Computed surface energy and mean nearest-neighbour distance of films with (10-11) faces

Here we have 8 films with (10-11) faces. Their surface energy and mean nearest-neighbour distance were computed with SevenNet-l3i5, using SevenNet 0.13.0.

```
crystal	crystal structure	film	surface energy (J/m²)	mean nearest-neighbour distance (Å)
Ni2Pt(10-11)	P-3m1	8.5 Å	2.087	2.45
Ni(10-11)	R-3m	10.5 Å	2.060	2.47
Ag2Pd7(10-11)	P-31m	10.6 Å	1.318	2.72
ZrCo6Ge6(10-11)	P6/mmm	7.6 Å	1.273	2.41
ZnGeO3(10-11)	R-3	16.5 Å	1.157	1.88
Al4Co(10-11)	R-3m	9.8 Å	0.969	2.49
NaNbO3(10-11)	R-3	17.9 Å	0.622	2.00
PtTe(10-11)	R-3m	6.8 Å	0.499	2.60
```

There is no obvious pattern linking the surface energy to the mean nearest-neighbour distance in these results. The mean nearest-neighbour distance runs from 1.88 Å for ZnGeO3(10-11) up to 2.72 Å for Ag2Pd7(10-11).